The table lists 6 films that contain zinc with their band gap and ionisation energy. We calculate all values with WC in GPAW. Before these calculations we relax all structures with LDA.

```
crystal,crystal structure,film,band gap (eV),ionisation energy (eV)
ZnSiAsP(11-20),R3m,7.7 Å,0.512,5.2
Zn2AsBr(11-20),R3m,10.1 Å,0.776,5.0
ZnO(100),P4_2/mnm,5.6 Å,1.453,5.4
ZnCd2Sn3O9(0001),–,"15 Å, Zn at the surface",1.546,7.1
Mg2ZnO3(10-10),P-3m1,5.1 Å,1.994,5.7
Zn2TeSe(11-20),P3m1,6.1 Å,2.113,5.6
```

The table shows a trend. The band gap is usually larger in crystals whose ionisation energy is higher. An exception is ZnCd2Sn3O9(0001) against Zn2TeSe(11-20). Its ionisation energy is higher (7.1 eV against 5.6 eV), yet its band gap is smaller (1.546 eV against 2.113 eV). ZnSiAsP(11-20) shows the smallest band gap, 0.512 eV. Zn2TeSe(11-20) shows the largest, 2.113 eV.